**Point defects in crystals that contain tungsten, with calculated distance to the site's neighbours and density of states near the Fermi level**

Calculations with PBEsol in the unnamed plane-wave code gave the distance to the site's neighbours and density of states near the Fermi level of 8 point defects in crystals that contain tungsten, which are collected in the table.

```
crystal   crystal structure                      defect  mean distance to neighbours (Å)  DOS within 0.4 eV of the Fermi level (states/eV per atom)
WMoSi4C6               P3m1  Bi-doped, cell of 48 atoms                            2.200                                                       0.34
W                       bcc                    3.12% Nb                            2.747                                                       0.45
NbW2Mo                 Pmmm                    12.5% Ta                            2.751                                                       0.46
ZrHfWMo3                R3m  Ta-doped, cell of 24 atoms                            2.693                                                       0.57
WMoC2                  Pmm2                      25% Nb                            2.225                                                       0.27
WMo3C4                 Imm2  Ti-doped, cell of 32 atoms                            2.204                                                       0.28
ThWB4                  Cmmm   Y-doped, cell of 24 atoms                            2.867                                                       0.28
W2B                  I4/mcm  Re-doped, cell of 24 atoms                            2.742                                                       0.55
```

- The distance to the site's neighbours does not follow the density of states near the Fermi level in any evident way here.
- Among these crystals the distance to the site's neighbours is largest for Y-doped ThWB4 (2.867 Å) and smallest for Bi-doped WMoSi4C6 (2.200 Å).
- Of the crystals listed, 3 contain carbon. Their mean distance to the site's neighbours is 2.210 Å, while that of the others is 2.760 Å.